# Computed density and mean nearest-neighbour distance for crystals of two elements

We calculated the density and mean nearest-neighbour distance of 19 crystals of two elements with PBE+D4, running the calculations in CP2K. The table gathers the results. One column needs no calculation at all: the mean atomic mass comes straight from the formula.

\begin{tabular}{lrrr}
\hline
crystal & density (g/cm³) & mean atomic mass (u) & mean nearest-neighbour distance (Å) \\
\hline
MgAl3 (Cmmm) & 2.52 & 26.3 & 2.894 \\
BaHg (CsCl type) & 7.88 & 169.0 & 3.589 \\
LiAg (CsCl type) & 6.23 & 57.4 & 2.708 \\
BaTe (rock salt) & 5.15 & 132.5 & 3.495 \\
AgBr (rock salt) & 6.59 & 93.9 & 2.871 \\
Li2Se (antifluorite) & 2.94 & 31.0 & 2.572 \\
LiAu (CsCl type) & 11.74 & 102.0 & 2.656 \\
MgO (rock salt) & 3.47 & 20.2 & 2.129 \\
ZnAu (R-3m) & 13.76 & 131.2 & 2.740 \\
CdTe (zinc blende) & 5.67 & 120.0 & 2.837 \\
BaSr (CsCl type) & 3.12 & 112.5 & 4.268 \\
ZnCu (R-3m) & 8.46 & 64.5 & 2.586 \\
CuCl (wurtzite) & 4.29 & 49.5 & 2.301 \\
ZnHg3 (Cu3Au type) & 12.62 & 166.8 & 3.143 \\
Ba4As3 (I-43d) & 5.14 & 110.6 & 3.308 \\
AuSe3 (P4/mmm) & 8.36 & 108.5 & 2.596 \\
GaP (R-3m) & 4.11 & 50.3 & 2.287 \\
GaP (wurtzite) & 4.14 & 50.3 & 2.357 \\
Cu2O (antifluorite) & 7.01 & 47.7 & 2.225 \\
\hline
\end{tabular}

Of all the crystals listed, BaSr has the largest mean nearest-neighbour distance and MgO the smallest mean nearest-neighbour distance, with 4.268 Å and 2.129 Å. In this table, mean nearest-neighbour distance and mean atomic mass tend to move in the same direction, with a larger mean nearest-neighbour distance in most cases pairing with a higher mean atomic mass. The trend breaks for MgAl3 and ZnCu: MgAl3 has a larger mean nearest-neighbour distance (2.894 Å, against 2.586 Å for ZnCu), but the mean atomic mass of MgAl3 is lower, at 26.3 u against 64.5 u. The same kind of deviation appears for BaSr and ZnHg3. Although BaSr has the larger mean nearest-neighbour distance of the two (4.268 Å versus 3.143 Å), its mean atomic mass is lower: 112.5 u for BaSr and 166.8 u for ZnHg3. A close match in mean nearest-neighbour distance does not mean a close match in mean atomic mass. With 2.572 Å and 2.596 Å, Li2Se and AuSe3 are nearly equal in mean nearest-neighbour distance, yet their mean atomic mass is 31.0 u and 108.5 u.